**The density, minimum optical phonon frequency and effective hole mass of crystals of space group R3m**

We calculate the density, minimum optical phonon frequency and effective hole mass of 12 crystals of space group R3m with PBEsol in the unnamed code, and the following table reports the results.

```
crystal	density (g/cm³)	min. optical phonon at Γ (cm⁻¹)	hole mass (mₑ)
AlInAs2	4.770	53.0	0.1
AlGaSbP	4.266	66.3	0.1
Al4Sb3As	4.130	41.8	0.2
Zn3Hg2S5	5.848	20.9	0.2
ZnAlAsS	3.930	68.8	0.3
Al5SbAs3P	3.618	43.1	0.3
Al4GaAsP4	2.998	55.8	0.3
Mg2Be2TeSe3	3.935	33.7	0.4
Be3CdSeS3	3.825	44.4	0.5
Be4CdSe2S3	3.905	45.6	0.7
GaInCdO4	6.729	64.6	1.3
ScInCdO4	5.855	56.3	2.1
```

Knowing the density of a crystal in this table tells little about its minimum optical phonon frequency. The minimum optical phonon frequency spans a range from 20.9 cm⁻¹ for Zn3Hg2S5 to 68.8 cm⁻¹ for ZnAlAsS.

A mean minimum optical phonon frequency of 62.2 cm⁻¹ characterizes the 3 crystals that contain gallium, compared with 45.3 cm⁻¹ for the others. For Zn3Hg2S5 the density is 5.848 g/cm³, for ScInCdO4 it is 5.855 g/cm³, almost the same. The minimum optical phonon frequency, in contrast, differs clearly: 20.9 cm⁻¹ and 56.3 cm⁻¹.